### Young's modulus, elastic constant C33, minimum optical phonon frequency and product of resistivity and mean free path for a set of crystals of three elements

This table holds calculated values of the Young's modulus, elastic constant C33, minimum optical phonon frequency and product of resistivity and mean free path for 10 crystals of three elements. All calculations used PBEsol and were run in the unnamed code.

| crystal | structure | Young's modulus (GPa) | C33 (GPa) | min. optical phonon at Γ (cm⁻¹) | resistivity × mean free path (×10⁻¹⁶ Ω m²) |
|---|---|---|---|---|---|
| La2CuAg | P4/mmm | 48.1 | 62.06 | 68.32 | 12.149 |
| AlCuAu2 | I-4m2 | 86.0 | 219.12 | 82.93 | 12.067 |
| TiCoAg2 | P4mm | 104.4 | 143.05 | 104.14 | 12.116 |
| NiAgIr2 | P4/mmm | 255.8 | 305.55 | 110.69 | 5.283 |
| TaAl3Ru2 | P4mm | 276.6 | 264.39 | 116.06 | 22.177 |
| HfTa2C3 | I4/mmm | 541.8 | 709.74 | 139.38 | 9.142 |
| Ta2MoN3 | P-6 | 367.5 | 612.69 | 142.13 | 12.340 |
| VMoC | I-4m2 | 333.3 | 268.64 | 155.81 | 11.516 |
| Mo2SbP | P-6m2 | 265.2 | 375.82 | 165.58 | 10.526 |
| TaVC | P3m1 | 326.9 | 475.95 | 183.95 | 26.144 |

No clear tendency links the product of resistivity and mean free path to the elastic constant C33 in this table. La2CuAg and Ta2MoN3 have nearly the same product of resistivity and mean free path (12.149 ×10⁻¹⁶ Ω m² and 12.340 ×10⁻¹⁶ Ω m²), but clearly different elastic constant C33: 62.06 GPa against 612.69 GPa.

Of all entries, TaVC has the largest product of resistivity and mean free path (26.144 ×10⁻¹⁶ Ω m²), while NiAgIr2 has the smallest (5.283 ×10⁻¹⁶ Ω m²). Splitting the table helps here: 4 crystals contain tantalum, with a mean product of resistivity and mean free path of 17.451 ×10⁻¹⁶ Ω m², while the other crystals average 10.610 ×10⁻¹⁶ Ω m².